## Table of minimum direct gaps for crystals that contain cadmium

We computed the minimum direct gaps of 17 crystals that contain cadmium with HSE06 in VASP. The values are listed below. Before these calculations, the structures were relaxed with a different method, PBE. No calculation is needed for the mean atomic mass, which follows from the formula.

| crystal | structure | mean atomic mass (u) | minimum direct gap (eV) |
|---|---|---|---|
| Li6CdO4 | P4_2/nmc | 20 | 4.29 |
| CdAl2O4 | Pnma | 33 | 4.03 |
| CdPbSeS | P3m1 | 108 | 2.33 |
| CdS | P6_3mc | 72 | 2.13 |
| Zn4CdSe5 | I-4m2 | 77 | 2.03 |
| Cd4SeS3 | Amm2 | 78 | 1.79 |
| ZnCdSe2 | P3m1 | 84 | 1.65 |
| Cd2SeS | R3m | 84 | 1.60 |
| ZnCdO2 | Pmc2_1 | 52 | 1.53 |
| Y2CdSe4 | spinel | 87 | 1.52 |
| ZnCd3Te4 | P-43m | 114 | 1.52 |
| ZnCdO2 | R3m | 52 | 1.36 |
| CdHgS2 | P3m1 | 94 | 1.11 |
| Cd7Te5Se2 | R3m | 113 | 1.07 |
| CdHgS2 | R3m | 94 | 1.05 |
| Zn2Cd2HgSe5 | P3m1 | 95 | 0.93 |
| Cd2HgTe3 | I-4m2 | 135 | 0.78 |

At the two ends of the range in minimum direct gap are Li6CdO4, with 4.29 eV, and Cd2HgTe3, with 0.78 eV. Looking down the table, one sees that the mean atomic mass mostly runs opposite to the minimum direct gap: crystals with a larger minimum direct gap usually have a lower mean atomic mass. CdPbSeS is an exception to this trend: its minimum direct gap is larger than that of ZnCdO2 (R3m) (2.33 eV against 1.36 eV), yet its mean atomic mass is higher (108 u against 52 u).